### Crystals that contain selenium and their calculated effective electron mass, volume per atom and maximum zone-centre phonon frequency without LO shift

For 18 crystals that contain selenium, the effective electron mass, volume per atom and maximum zone-centre phonon frequency without LO shift given here were obtained from PBE+D3(BJ) calculations carried out with VASP 6.6.1.

| crystal | structure | electron mass (mₑ) | volume per atom (Å³) | max. phonon at Γ, no LO shift (cm⁻¹) |
|---|---|---|---|---|
| HgPbSe2 | R3m | 1.0 | 32.003 | 169.36 |
| Ga3InTe2Se2 | P3m1 | 0.1 | 28.489 | 281.79 |
| Sc2Te2Se | R3m | 0.5 | 26.931 | 262.93 |
| ZnSnSe2 | R3m | 0.3 | 26.883 | 240.61 |
| GaInSe2 | P-6m2 | 0.1 | 26.755 | 288.98 |
| SnSe2 | CdI2 type | 0.3 | 25.600 | 240.19 |
| Ga4TeSe2S | P3m1 | 0.1 | 24.927 | 309.49 |
| Ga3InSeS3 | P3m1 | 0.2 | 23.389 | 336.80 |
| Sn3SeS5 | P3m1 | 0.4 | 23.007 | 345.76 |
| Mo2Te3Se | P3m1 | 0.5 | 22.957 | 314.59 |
| AlGaSeS | P3m1 | 0.5 | 22.947 | 474.26 |
| Zr2HfSeS5 | P3m1 | 0.6 | 22.137 | 342.78 |
| WMoTe2Se2 | P3m1 | 0.5 | 21.940 | 319.84 |
| MoTeSe | P-3m1 | 0.5 | 21.884 | 322.45 |
| Mo2TeSe2S | P3m1 | 0.6 | 20.102 | 424.22 |
| WMoSe4 | P-6m2 | 0.5 | 19.804 | 348.60 |
| MoSeS | P6_3mc | 0.5 | 18.413 | 437.41 |
| NbAuSe2O7 | Cmcm | 0.7 | 14.196 | 887.62 |

Of all the crystals in the table, NbAuSe2O7 shows the highest maximum zone-centre phonon frequency without LO shift (887.62 cm⁻¹) and HgPbSe2 the lowest (169.36 cm⁻¹). The volume per atom and the maximum zone-centre phonon frequency without LO shift tend to move in opposite directions: where the volume per atom is larger, the maximum zone-centre phonon frequency without LO shift is mostly lower. Sn3SeS5 and WMoTe2Se2 go against this: Sn3SeS5 has the larger volume per atom of the two (23.007 Å³ against 21.940 Å³), yet its maximum zone-centre phonon frequency without LO shift is higher (345.76 cm⁻¹ against 319.84 cm⁻¹).